## Calculated band gaps of crystals of space group R3c

We calculated the band gaps of 15 crystals of space group R3c with PBEsol, using SIESTA, and collect the results here. All calculations start from structures relaxed with r2SCAN. The column with the mean atomic mass needs no calculation, since it follows from the formula.

| crystal | band gap (eV) | mean atomic mass (u) |
|---|---|---|
| ScAlO3 | 4.64 | 24 |
| AlGaO3 | 3.96 | 29 |
| ZnSiO3 | 3.88 | 28 |
| AlBiO3 | 2.80 | 57 |
| NaNbO3 | 2.78 | 33 |
| AlInO3 | 2.40 | 38 |
| Na3AsSe3 | 1.72 | 54 |
| ZnGeO3 | 1.71 | 37 |
| Au3AsSe3 | 1.10 | 129 |
| BiFeO3 | 0.96 | 63 |
| Ag3AsSe3 | 0.77 | 91 |
| Ag3SeNO3 | 0.59 | 58 |
| Cu3AsSe3 | 0.38 | 72 |
| MnGeO3 | 0.00 | 35 |
| RuBiO3 | 0.00 | 72 |

Along Cu3AsSe3 0.38 eV, Ag3AsSe3 0.77 eV, Au3AsSe3 1.10 eV, where one element moves down its group and the rest stays the same, the band gap goes up at every step. The band gap and the mean atomic mass tend to move in opposite directions, so a larger band gap usually comes with a lower mean atomic mass. The trend does not hold for Au3AsSe3 and MnGeO3. With 1.10 eV against 0.00 eV, Au3AsSe3 has the larger band gap, and still its mean atomic mass, at 129 u, is higher than that of MnGeO3, at 35 u. AlBiO3 and ZnGeO3 also go against the tendency. The band gap of AlBiO3 is larger (2.80 eV against 1.71 eV), but its mean atomic mass (57 u) is higher than that of ZnGeO3 (37 u). Crystals that contain aluminium, 4 in this table, average 3.45 eV in band gap, while the others average 1.26 eV.